## Point defects in crystals that contain aluminium: density of states near the Fermi level and pair interaction energy

The density of states near the Fermi level and pair interaction energy of 6 point defects in crystals that contain aluminium in this table come from PBEsol calculations in the unnamed code.

| crystal | crystal structure | defect | DOS within 0.4 eV of the Fermi level (states/eV per atom) | pair interaction energy, negative for attraction (eV) |
|---|---|---|---|---|
| ThAl2 | cubic Laves | close pair of Zn dopants, cell of 24 atoms | 0.8 | -0.009 |
| Mn3Al10 | P6_3/mmc | far pair of Ga dopants, cell of 26 atoms | 0.5 | 0.008 |
| AlRh | CsCl type | far pair of Co dopants, cell of 32 atoms | 0.4 | 0.025 |
| Ca2Al7Cu | Cmm2 | close pair of Sn dopants, cell of 30 atoms | 0.3 | 0.430 |
| Al3Ni2 | P-3m1 | middle pair of Cu dopants, cell of 45 atoms | 0.3 | -0.001 |
| AlB5Sb6 | P3m1 | far pair of Ge dopants, cell of 48 atoms | 0.2 | -0.225 |

The density of states near the Fermi level does not follow the pair interaction energy in any clear way here. Density of states near the Fermi level ranges from 0.2 states/eV per atom for AlB5Sb6 (far pair of Ge dopants) to 0.8 states/eV per atom for ThAl2 (close pair of Zn dopants).